## Computed density of states near the Fermi level and degree of spin polarisation near the Fermi level of crystals that contain copper

Below are the density of states near the Fermi level and degree of spin polarisation near the Fermi level of 14 crystals that contain copper. These were computed, not measured. We used TPSS as run in VASP. A prior relaxation with PBEsol supplied the crystal structures. No calculation was needed for the mean atomic mass. The formula fixed it.

```
crystal      structure  mean atomic mass (u)  DOS within 0.2 eV of the Fermi level (states/eV per atom)  degree of spin polarisation (%)
Al4CoCu2Ir        P4mm                 60.77                                                      0.236                               15
KYCu2O4           Amm2                 39.89                                                      0.255                               23
VCuSeS            Pmm2                 56.38                                                      0.271                              100
VCuTeSe           Pmm2                 80.26                                                      0.299                              100
MgCuGeSnO6          R3                 37.52                                                      0.409                              100
VCuSeO            Pmm2                 52.36                                                      0.525                               65
Mg2Cu3O5         I-4m2                 31.92                                                      0.691                               36
Fe2CoCu           Cmmm                 58.54                                                      0.742                               43
CoCu           WC type                 61.24                                                      0.755                               56
Fe2Ni2CuPt3       Pmmm                109.73                                                      0.798                               53
Co2NiCu2          Immm                 60.73                                                      0.843                               58
Co5Cu             P2/m                 59.70                                                      0.977                               69
Co3Cu3Pt2        P-4m2                 94.70                                                      1.039                               66
Co3Ni3CuPt       P-4m2                 76.44                                                      1.046                               68
```

The degree of spin polarisation near the Fermi level was almost equal for VCuSeO (65 %) and Co3Cu3Pt2 (66 %). The density of states near the Fermi level was not: 0.525 states/eV per atom and 1.039 states/eV per atom. We looked for a link between degree of spin polarisation near the Fermi level and density of states near the Fermi level. The table showed none that was clear. The 3 crystals that contain selenium had a mean degree of spin polarisation near the Fermi level of 88 %. The others averaged 53 %.